## Band gaps of crystals that contain yttrium

Calculations with PBEsol in ABINIT give the band gaps for the 9 crystals that contain yttrium in the table below. Before these calculations, the structures were relaxed with a different method, PBE. We include the mean atomic mass for reference. It comes from the chemical formula, not from the calculations.

```
crystal	structure	mean atomic mass (u)	band gap (eV)
Y4P2SeS2	P-42m	62.30	0.00
YHfRu2	P4/mmm	117.38	0.00
YRu3SiSn	P-6m2	89.82	0.00
Y4P2Se3	P-43m	72.72	0.27
YGaN2	P-4m2	46.66	0.32
Y2Al5BN8	P3m1	27.22	1.54
YAl3N4	P3m1	28.23	2.23
YTaO4	P2_1	55.64	3.08
LaYO3	P3m1	55.16	3.95
```

The band gap and the mean atomic mass tend to move in opposite directions: crystals with a larger band gap usually have a lower mean atomic mass. LaYO3 and Y2Al5BN8 go against the tendency. Although the band gap of LaYO3 is larger (3.95 eV versus 1.54 eV), its mean atomic mass is higher than that of Y2Al5BN8 (55.16 u versus 27.22 u).